## Data set of mean nearest-neighbour distance and minimum direct gap for crystals that contain oxygen

Each row of the table is one of 9 crystals that contain oxygen, and the columns give the mean nearest-neighbour distance and minimum direct gap. All values come from calculations with PBEsol, run in VASP 6.6.1.

```
crystal	structure	mean nearest-neighbour distance (Å)	minimum direct gap (eV)
La5AlO9	P3m1	2.30	2.827
Sr2CaSn3O9	P4/mmm	2.19	2.332
SrCaZrSnO6	P4mm	2.14	3.167
KHf2BiO6	Pmm2	2.14	3.401
Ba2Zr2Ti3O12	R-3	2.00	2.976
Hf2TiGeO8	P2/m	1.96	2.195
Li5In3O4	Pm	1.91	0.593
KBrO4	I4_1/a	1.84	3.215
VGaO4	C2/m	1.78	2.344
```

Comparing the mean nearest-neighbour distance with the minimum direct gap across the table, no clear pattern appears. The largest minimum direct gap in the table belongs to KHf2BiO6, at 3.401 eV. The smallest belongs to Li5In3O4, at 0.593 eV.